**Table of elastic constant C11 and bulk modulus for crystals with the rock-salt structure that contain selenium**

For 6 crystals with the rock-salt structure that contain selenium, the elastic constant C11 and bulk modulus were computed with r2SCAN using the unnamed plane-wave code, and the results are given in the table.

```
crystal  C11 (GPa)  bulk modulus (GPa)
BaSe            88               38.70
LaSe           178               73.00
MgSe           125               66.26
YSe            205               84.48
ScSe           211               88.47
SnSe           136               53.01
```

Values of the bulk modulus extend from 88.47 GPa in the case of ScSe to 38.70 GPa in the case of BaSe. There is a general tendency for the elastic constant C11 to be higher when the bulk modulus is higher. Compared with SnSe, MgSe has a higher bulk modulus (66.26 GPa versus 53.01 GPa) but a lower elastic constant C11 (125 GPa versus 136 GPa), contrary to the general pattern. For the series ScSe 88.47 GPa, YSe 84.48 GPa, LaSe 73.00 GPa, whose members differ only in one element taken from successive periods of the same group, the bulk modulus decreases at every step.